Below are change in volume per atom and substitution energy of 10 indium-doped crystals. All values were calculated with r2SCAN+rVV10 in the unnamed code.

| crystal | crystal structure | defect | change in volume (%) | substitution energy (eV) |
|---|---|---|---|---|
| BiVO4 | I4_1/a | In-doped, cell of 24 atoms | -3.65 | -0.49 |
| SnO | P4/nmm | In-doped, cell of 32 atoms | -1.54 | 0.09 |
| GeSnSeS | Pm | In-doped, cell of 32 atoms | 0.27 | -0.29 |
| Hg3TeS2 | P3m1 | In-doped, cell of 24 atoms | 0.73 | -0.72 |
| AlAgHg2S4 | I-42m | In-doped, cell of 32 atoms | 0.94 | -0.34 |
| ZnGa2SiAs4 | I-42m | In-doped, cell of 40 atoms | 1.15 | 0.32 |
| ZrZn2 | cubic Laves | In-doped, cell of 24 atoms | 2.18 | 0.04 |
| Cu2O | Pn-3m | In-doped, cell of 48 atoms | 2.39 | 0.16 |
| NiSi | P2_13 | In-doped, cell of 32 atoms | 2.42 | 0.82 |
| LaNi2SiSn | I4mm | In-doped, cell of 25 atoms | 2.57 | 0.35 |

- Crystals with a higher substitution energy mostly have a larger change in volume per atom as well.
- An exception: In-doped SnO has a higher substitution energy than In-doped AlAgHg2S4 (0.09 eV against -0.34 eV), while its change in volume per atom is smaller (-1.54 % against 0.94 %).
- Split by whether they contain silicon, the crystals give mean substitution energy values of 0.50 eV (3 crystals) and -0.22 eV (the rest).
- The substitution energy is highest for In-doped NiSi, at 0.82 eV, and lowest for In-doped Hg3TeS2, at -0.72 eV.

All defects are neutral, and their energies are for atoms exchanged with the pure elements.